The table below lists the Fermi velocity and mean nearest-neighbour distance of 10 crystals that contain ruthenium, calculated with LDA in GPAW. Unlike the other columns, the mean atomic mass comes from the formula alone and not from the calculations.

| crystal | mean atomic mass (u) | mean Fermi velocity (×10⁵ m/s) | mean nearest-neighbour distance (Å) |
|---|---|---|---|
| IrRu (P4/mmm) | 147 | 7.3 | 2.6620 |
| Zn2PdRu (Pmm2) | 85 | 3.7 | 2.5836 |
| RuMo (P4/mmm) | 99 | 6.4 | 2.6982 |
| CoNiRu2 (P-6m2) | 80 | 3.3 | 2.4876 |
| TiNbRu2 (Heusler) | 86 | 3.3 | 2.6580 |
| NiRu (CsCl type) | 80 | 4.4 | 2.4716 |
| RuMoGe (P-6m2) | 90 | 5.3 | 2.5332 |
| RuS2 (CdI2 type) | 55 | 2.6 | 2.3346 |
| NbRuGe (P-6m2) | 89 | 5.8 | 2.5662 |
| AgRu (CsCl type) | 104 | 3.9 | 2.6633 |

IrRu shows the highest Fermi velocity in the table (7.3 ×10⁵ m/s), while the lowest belongs to RuS2 (2.6 ×10⁵ m/s). In general, the mean atomic mass tends to be higher where the Fermi velocity is higher, though not in every case. For NbRuGe (Fermi velocity 5.8 ×10⁵ m/s, mean atomic mass 89 u) and AgRu (Fermi velocity 3.9 ×10⁵ m/s, mean atomic mass 104 u), the tendency fails: the higher Fermi velocity belongs to NbRuGe, yet its mean atomic mass is lower.